For 6 crystals of space group P-6m2, the densities given here come from r2SCAN calculations run in VASP. The mean atomic mass needs no calculation of the crystal and is derived from the formula alone.

```
crystal  mean atomic mass (u)  density (g/cm³)
Y2Ge3                   79.14            5.578
LiOsF                   72.06            9.783
Ti3Al                   42.65            4.153
SrMg3                   40.13            2.273
Ti3C2                   33.52            4.120
Mg15Sn                  30.21            2.233
```

The mean atomic mass tends to follow the density: a higher density usually comes with a higher mean atomic mass. LiOsF and Y2Ge3 go against this tendency: LiOsF has the higher density (9.783 g/cm³ against 5.578 g/cm³), yet its mean atomic mass is lower (72.06 u against 79.14 u).

Y2Ge3 has heavier atoms than LiOsF, yet it is less dense. Its volume per atom of 23.6 Å³, against 12.2 Å³ for LiOsF, explains this, because density is mean atomic mass divided by volume per atom. The densities span 2.233 g/cm³ (Mg15Sn) to 9.783 g/cm³ (LiOsF).